# Crystals of space group Imma: calculated volume per atom, density and formation energy

Calculations with SevenNet 0.13.0 at the SevenNet-0 level supply the volume per atom, density and formation energy of the 15 crystals of space group Imma assembled in the table.

```
crystal	volume per atom (Å³)	density (g/cm³)	formation energy (eV/atom)
SrZrO3	14.386	5.24	-3.271
AlGaO3	9.382	5.12	-2.348
ZnCdSiO4	11.412	5.61	-1.682
AlCuSnO4	11.355	5.71	-1.664
ScAlN2	10.088	4.11	-1.498
ZnCdSnO4	13.395	6.38	-1.412
ZnCdGeO4	12.242	6.09	-1.369
TiCrCuS4	17.652	3.92	-0.931
YAlIr	18.526	9.21	-0.900
Nb2CN	11.263	7.81	-0.765
YMgIr	20.153	8.39	-0.532
SrCuPt	19.530	9.81	-0.523
SrNiPt	18.791	10.06	-0.407
TiIn	19.750	6.84	-0.100
FeNi	11.316	8.40	-0.038
```

The density spans the range from 3.92 g/cm³ for TiCrCuS4 to 10.06 g/cm³ for SrNiPt. The data suggest that the formation energy is generally higher in crystals whose density is higher. One pair that goes against it is ZnCdSiO4 and TiCrCuS4. Although ZnCdSiO4 has the higher density, 5.61 g/cm³ compared with 3.92 g/cm³, its formation energy of -1.682 eV/atom is lower than the -0.931 eV/atom of TiCrCuS4. The comparison of YAlIr with TiIn also breaks the pattern: with 9.21 g/cm³ against 6.84 g/cm³, YAlIr has the higher density of the two, while its formation energy (-0.900 eV/atom) is lower than that of TiIn (-0.100 eV/atom).